Distance to the site's neighbours and maximum gap near the Fermi level of point defects in crystals that contain oxygen

Using GPAW 26.7.0, the distance to the site's neighbours and maximum gap near the Fermi level of the 8 point defects in crystals that contain oxygen collected in this table were computed with PBE.

```json
[
  {"crystal": "Mg2B2O5", "crystal structure": "P-1", "defect": "10% N", "mean distance to neighbours (Å)": 1.417, "max. gap near the Fermi level (eV)": 3.191},
  {"crystal": "ScInCu2O4", "crystal structure": "P-3m1", "defect": "12.5% Zn", "mean distance to neighbours (Å)": 1.918, "max. gap near the Fermi level (eV)": 0.458},
  {"crystal": "Cu2O", "crystal structure": "Pn-3m", "defect": "25% Mg", "mean distance to neighbours (Å)": 1.944, "max. gap near the Fermi level (eV)": 0.538},
  {"crystal": "ZrTiO4", "crystal structure": "I-4m2", "defect": "Nb-doped, cell of 30 atoms", "mean distance to neighbours (Å)": 2.005, "max. gap near the Fermi level (eV)": 2.575},
  {"crystal": "ScAlMgO4", "crystal structure": "R3m", "defect": "Sn-doped, +0.5% biaxial strain in the (0001) plane, cell of 28 atoms", "mean distance to neighbours (Å)": 2.093, "max. gap near the Fermi level (eV)": 2.607},
  {"crystal": "Sc2ZnGeO6", "crystal structure": "R3", "defect": "16.7% F", "mean distance to neighbours (Å)": 2.301, "max. gap near the Fermi level (eV)": 1.817},
  {"crystal": "Ag3BO3", "crystal structure": "R-3c", "defect": "Hg-doped, cell of 28 atoms", "mean distance to neighbours (Å)": 2.450, "max. gap near the Fermi level (eV)": 0.780},
  {"crystal": "BaZr2PbO6", "crystal structure": "Pmm2", "defect": "8.33% Cl", "mean distance to neighbours (Å)": 2.549, "max. gap near the Fermi level (eV)": 3.063}
]
```

At the upper end of the range of distance to the site's neighbours lies BaZr2PbO6 with 8.33% Cl with 2.549 Å, and at the lower end Mg2B2O5 with 10% N with 1.417 Å. Comparing the maximum gap near the Fermi level with the distance to the site's neighbours across the table reveals no systematic trend.